### Minimum direct gaps in crystals that contain indium

Here we look at 10 crystals that contain indium. The table shows their minimum direct gaps. We calculated these values with PBEsol, using FLEUR MaX-R8.1. Keep in mind how the structures were prepared. They were relaxed earlier with r2SCAN. Note the mean atomic mass in the table. It depends only on the formula and is not a calculation result.

```
crystal     structure  mean atomic mass (u)  minimum direct gap (eV)
ScInN2         P4/mmm                  46.9                    0.764
In4AsP3            Cm                  78.4                    0.274
Zn3AlInO6         R3m                  39.4                    1.328
Al2InSbAs2       Imm2                  73.4                    0.386
LuScIn2O6       I-42m                  54.6                    1.654
YIn3O6             R3                  52.9                    2.074
Sc2AlInO6          R3                  32.8                    3.865
Al3In5N8         C2/m                  47.9                    1.286
YSc2InN4         P2/m                  43.7                    0.725
AlIn2As3        I-4m2                  80.2                    0.220
```

The minimum direct gap is largest for Sc2AlInO6. Its value is 3.865 eV. The minimum direct gap is smallest for AlIn2As3. Its value is 0.220 eV. There is a tendency in the table. Crystals with a larger minimum direct gap generally show a lower mean atomic mass. It holds for most crystals, but not necessarily for all. The trend has exceptions, and LuScIn2O6 and YSc2InN4 are one example. LuScIn2O6 has a larger minimum direct gap than YSc2InN4 (1.654 eV versus 0.725 eV). Still, the mean atomic mass of LuScIn2O6 is higher (54.6 u versus 43.7 u). Some crystals contain oxygen. There are 4 of them. On average, their minimum direct gap is 2.230 eV. For the others, the average is 0.609 eV.